Calculated defect formation energy and outward shift of the neighbours of point defects in crystals that contain selenium

The table below lists the defect formation energy and outward shift of the neighbours of 14 point defects in crystals that contain selenium, all calculated with PET-OMat-S in UPET.

| crystal | crystal structure | defect | defect formation energy (eV) | mean outward shift of neighbours (Å) |
|---|---|---|---|---|
| TlNi2Se2 | I4/mmm | Se-on-Ni antisite, cell of 25 atoms | 0.96 | 0.52 |
| BiSb3Se6 | – | Se vacancy (site 1 of 6), sheet, cell of 19 atoms | 1.50 | −0.07 |
| Nb5Se4 | I4/m | Nb vacancy (12-fold site), cell of 26 atoms | 1.57 | −0.01 |
| Zn3Se2S | P6_3mc | S-on-Se antisite (site 1 of 2), cell of 36 atoms | −0.21 | −0.09 |
| SnSeS | – | Sn vacancy (next to 4 S and 2 Se), sheet, cell of 26 atoms | 3.17 | 0.38 |
| InSbSe3 | – | Se-on-Sb antisite, sheet, cell of 20 atoms | 1.42 | −0.03 |
| ScSb3Te4Se2 | – | Se-on-Sb antisite (site 1 of 3), sheet, cell of 20 atoms | 0.73 | 0.20 |
| In5AgSe4S4 | P-42m | In vacancy (next to 4 S), cell of 27 atoms | 3.73 | 0.02 |
| Mg2Zn2SeS3 | P3m1 | S vacancy (next to 1 Mg and 3 Zn), cell of 31 atoms | 3.71 | −0.19 |
| WMo2Se4S2 | – | Mo vacancy (next to 6 Se), sheet, cell of 26 atoms | 4.81 | −0.03 |
| Mg7Te6Se | R-3m | Te vacancy (site 2 of 3), cell of 41 atoms | 2.74 | 0.28 |
| TiSe2 | – | Ti vacancy, sheet, cell of 35 atoms | 5.29 | 0.04 |
| Zn2Cd2Se3S | Pm | S-on-Se antisite (site 3 of 3), cell of 32 atoms | −0.01 | −0.09 |
| Zn3Te2Se | P3m1 | Te-on-Se antisite (site 2 of 2), cell of 36 atoms | 0.36 | 0.13 |

Do not look for a trend between the outward shift of the neighbours and the defect formation energy here, because the table does not show one. The outward shift of the neighbours ranges from −0.19 Å for the S vacancy in Mg2Zn2SeS3 up to 0.52 Å for the Se-on-Ni antisite in TlNi2Se2. The defect energies refer to neutral defects, with atoms exchanged with the pure elements.